Films that contain silicon: surface energy, band gap and electron affinity

The 7 films that contain silicon in the table are listed with their surface energy, band gap and electron affinity. These were obtained from calculations with r2SCAN+D3(BJ)-ATM in the unnamed plane-wave code.

```
crystal,crystal structure,film,surface energy (J/m²),band gap (eV),electron affinity (eV)
Al2SiGeO7(010),Cm,11.8 Å,2.0,3.70,3.69
SiGeN2O(001),P2_1,4.8 Å,1.8,2.91,3.77
HfSiO4(110),I4_1/amd,11.6 Å,1.7,5.18,3.06
ThSiO4(110),I4_1/amd,7.6 Å,1.4,4.62,2.61
Si2GeSnC2(11-20),P3m1,5.3 Å,1.3,0.16,4.52
SiGeO4(100),Cmmm,6.1 Å,1.2,4.15,4.44
SiO2(001),P4_2/mnm,5.4 Å,1.2,5.20,3.07
```

In the table, SiO2(001) has the largest band gap, at 5.20 eV, and Si2GeSnC2(11-20) has the smallest band gap, at 0.16 eV. In most cases, a crystal whose band gap is larger has a smaller electron affinity. Compare SiO2(001) with ThSiO4(110): the band gap is 5.20 eV and 4.62 eV, so SiO2(001) has the larger band gap. The electron affinity of SiO2(001) (3.07 eV) is nevertheless larger than that of ThSiO4(110) (2.61 eV).